Band gap on the k-point mesh and net spin moment per atom across crystals that contain manganese

Here we have 8 crystals that contain manganese, and the table gives their band gap on the k-point mesh and net spin moment per atom as we calculate them with r2SCAN in VASP. We don't relax the structures in these runs. That step uses PBE+U, a different method, and happens first. A gap below 0.1 eV counts as zero. One column is not a calculated result: the mean atomic mass, which we read off the formula.

| crystal | structure | gap on the k-point mesh (eV) | mean atomic mass (u) | net moment per atom (μB) |
|---|---|---|---|---|
| MnZn2Bi2O8 | P2_1/c | 0.0 | 56 | 0.088 |
| MnPbCO4 | Pnma | 1.8 | 48 | 0.000 |
| Ca7MnIr2O12 | R32 | 0.0 | 41 | 0.258 |
| VMn6TlO12 | C2/m | 0.0 | 39 | 1.147 |
| MnZnCrO4 | C2/c | 0.8 | 34 | 0.000 |
| V2MnCoO6 | R3 | 0.0 | 31 | 1.000 |
| Ti2Mn4O9F2 | C2/m | 0.0 | 29 | 0.941 |
| NaMnNiO4 | Imma | 0.1 | 29 | 0.571 |

Net spin moment per atom and band gap on the k-point mesh tend to pull in opposite directions here: a larger net spin moment per atom usually comes with a smaller band gap on the k-point mesh. One exception shows up with NaMnNiO4 and MnZn2Bi2O8: NaMnNiO4 has the larger net spin moment per atom (0.571 μB against 0.088 μB), and still its band gap on the k-point mesh is larger, 0.1 eV against 0.0 eV.